**Density of states near the Fermi level, formation energy and mean nearest-neighbour distance of crystals that contain tellurium**

The table below lists the density of states near the Fermi level, formation energy and mean nearest-neighbour distance of 20 crystals that contain tellurium, all calculated with PBE+D3(BJ) in VASP.

| crystal | structure | DOS within 0.2 eV of the Fermi level (states/eV per atom) | formation energy (eV/atom) | mean nearest-neighbour distance (Å) |
|---|---|---|---|---|
| GaSbTe2Se | C2/m | 0.345 | -0.1878 | 2.8308 |
| VMoTe2Se2 | P3m1 | 0.280 | -0.4681 | 2.5701 |
| LaTe3 | Cmcm | 0.247 | -1.1117 | 3.1617 |
| InSbTe3 | P-1 | 0.283 | -0.1871 | 2.9807 |
| Ga2Te3 | R-3m | 0.345 | -0.1915 | 2.7919 |
| Ti3Te2Se4 | P-3m1 | 0.397 | -0.9725 | 2.6121 |
| TaNbTe2Se2 | P3m1 | 0.931 | -0.5867 | 2.6582 |
| PtWTeS3 | P3m1 | 0.514 | -0.1419 | 2.4700 |
| GaAuTeSe | P3m1 | 0.370 | -0.0214 | 2.5428 |
| HfPtTe2S2 | Pm | 0.192 | -0.7482 | 2.5300 |
| HfTe3 | P2_1/m | 0.331 | -0.6462 | 2.9028 |
| AlInTeSe2 | Cm | 0.137 | -0.4784 | 2.6191 |
| Nb2TeS3 | P3m1 | 0.961 | -0.9666 | 2.5175 |
| AuBiTe2 | P3m1 | 0.292 | 0.0877 | 2.8949 |
| NaGaTeSe | P-6m2 | 1.036 | -0.1586 | 2.6482 |
| VPd2Te4Se2 | P3m1 | 0.591 | -0.2832 | 2.6359 |
| TaMoTe2Se2 | P3m1 | 0.540 | -0.4872 | 2.6288 |
| LuTe | WC type | 0.986 | -1.1731 | 3.0201 |
| PtSnTe4 | P-3m1 | 0.467 | -0.2734 | 2.8557 |
| Nb3Te4Se2 | P3m1 | 0.681 | -0.5485 | 2.7045 |

Of the crystals in the table, LaTe3 had the largest mean nearest-neighbour distance, at 3.1617 Å, and PtWTeS3 the smallest mean nearest-neighbour distance, at 2.4700 Å. Comparing the mean nearest-neighbour distance with the formation energy gave no clear pattern for the crystals in the table. Although their mean nearest-neighbour distance was almost equal, at 2.5428 Å for GaAuTeSe and 2.5300 Å for HfPtTe2S2, the formation energy differed clearly, with -0.0214 eV/atom for GaAuTeSe and -0.7482 eV/atom for HfPtTe2S2.